**Point defects in crystals that contain oxygen and their calculated defect formation energy and maximum gap near the Fermi level**

In a series of VASP calculations with r2SCAN, the defect formation energy and maximum gap near the Fermi level were determined for 13 point defects in crystals that contain oxygen, and the table summarizes the outcome.

| crystal | crystal structure | defect | defect formation energy (eV) | max. gap near the Fermi level (eV) |
|---|---|---|---|---|
| GeO2 | I-42d | O vacancy, cell of 23 atoms | 0.52 | 4.293 |
| ZnCdC2O6 | R-3 | O vacancy, cell of 39 atoms | 4.51 | 3.411 |
| SiGe3O8 | C2 | Ge interstitial, cell of 25 atoms | 2.05 | 2.954 |
| ScZnGaO4 | R3m | Zn vacancy, cell of 27 atoms | 6.41 | 2.687 |
| K6MgO4 | P6_3mc | K-on-Mg antisite, cell of 44 atoms | 5.13 | 2.340 |
| Mg2ZnCdO4 | Cm | Cd-on-Zn antisite (site 2 of 2), cell of 32 atoms | 0.91 | 1.887 |
| YInO3 | R32 | O vacancy (site 2 of 2), cell of 29 atoms | 4.77 | 1.670 |
| NaNO3 | R-3c | N interstitial, cell of 31 atoms | 2.40 | 1.357 |
| MgZn3O4 | P3m1 | O vacancy (site 4 of 8), cell of 47 atoms | 5.88 | 0.953 |
| InCu7O4 | C2/m | Cu vacancy (site 4 of 4), cell of 23 atoms | 0.53 | 0.510 |
| PtO2 | Pnnm | O vacancy, cell of 23 atoms | 2.82 | 0.434 |
| Ag2PdO2 | Immm | Pd vacancy, cell of 34 atoms | 1.74 | 0.250 |
| KPd2O3 | R-3m | O vacancy, cell of 23 atoms | 2.44 | 0.201 |

In the present set, the maximum gap near the Fermi level varies without any clear dependence on the defect formation energy. The O vacancy in GeO2 and the Cu vacancy in InCu7O4 have nearly the same defect formation energy, 0.52 eV and 0.53 eV, but clearly different values of maximum gap near the Fermi level, namely 4.293 eV and 0.510 eV. Averaged over the 4 crystals that contain zinc, the defect formation energy comes to 4.43 eV, compared with 2.49 eV for the others. The defect formation energy of the Zn vacancy in ScZnGaO4, 6.41 eV, is the highest in the set, whereas that of the O vacancy in GeO2, 0.52 eV, is the lowest. All defects considered are neutral, with energies given for atoms exchanged with the pure elements.